On the formation energy and lattice parameter a of crystals of space group I-42d that contain arsenic

For 8 crystals of space group I-42d that contain arsenic, the formation energy and lattice parameter a were calculated with MACE-MPA-0 using MACE, and the results are given in the following table. No calculation was needed for the mean atomic mass, which was derived from the formula of each crystal.

```
crystal  formation energy (eV/atom)  mean atomic mass (u)  a (Å)
ZnSnAs2                       -0.20                  83.5   5.93
In2AsP                        -0.25                  83.9   6.08
CdGeAs2                       -0.10                  83.7   6.08
MgGeAs2                       -0.27                  61.7   6.05
CdSnAs2                       -0.13                  95.2   6.22
BeSiAs2                       -0.22                  46.7   5.38
MgSiAs2                       -0.31                  50.6   6.00
CuSnAs2                       -0.03                  83.0   5.81
```

The largest lattice parameter a in the table was that of CdSnAs2 (6.22 Å), and the smallest was that of BeSiAs2 (5.38 Å). Crystals with a higher mean atomic mass tended to have a larger lattice parameter a as well. One exception was ZnSnAs2, whose mean atomic mass of 83.5 u was higher than the 61.7 u of MgGeAs2, while its lattice parameter a, 5.93 Å, was smaller than that of MgGeAs2, 6.05 Å.